**Computed values for gallium-doped crystals: substitution energy, change in volume per atom and density of states near the Fermi level**

The following table gathers 8 gallium-doped crystals. For each of them, the substitution energy, change in volume per atom and density of states near the Fermi level were obtained by calculation with r2SCAN+SOC in the unnamed code.

| crystal | crystal structure | defect | substitution energy (eV) | change in volume (%) | DOS within 0.4 eV of the Fermi level (states/eV per atom) |
|---|---|---|---|---|---|
| In2Pt | antifluorite | Ga-doped, cell of 24 atoms | 0.189 | -1.20 | 0.408 |
| InMo6As | Pm-3 | Ga-doped, cell of 32 atoms | -1.464 | -1.16 | 0.499 |
| InRh | CsCl type | Ga-doped, cell of 32 atoms | -0.109 | -1.03 | 0.483 |
| TaC | rock salt | Ga-doped, cell of 54 atoms | 3.578 | -0.20 | 0.274 |
| MnAl12 | Im-3 | Ga-doped, cell of 26 atoms | 0.096 | -0.03 | 0.285 |
| NbAlRu2 | Heusler | Ga-doped, cell of 32 atoms | 0.637 | 0.02 | 0.070 |
| YSi2 | I4_1/amd | Ga-doped, cell of 54 atoms | -0.419 | 0.20 | 0.400 |
| YB4 | P4/mbm | Ga-doped, cell of 40 atoms | 4.804 | 4.11 | 0.120 |

The density of states near the Fermi level tends to run against the substitution energy. Crystals whose substitution energy is higher mostly show a lower density of states near the Fermi level, though not in every case. The tendency does not hold for Ga-doped In2Pt and Ga-doped MnAl12. Here the crystal with the higher substitution energy, Ga-doped In2Pt (0.189 eV against 0.096 eV), has the higher density of states near the Fermi level: 0.408 states/eV per atom against 0.285 states/eV per atom. The density of states near the Fermi level spans a range from 0.070 states/eV per atom for Ga-doped NbAlRu2 up to 0.499 states/eV per atom for Ga-doped InMo6As. Each defect is taken as neutral, and its energy is given for exchange of atoms with the pure elements.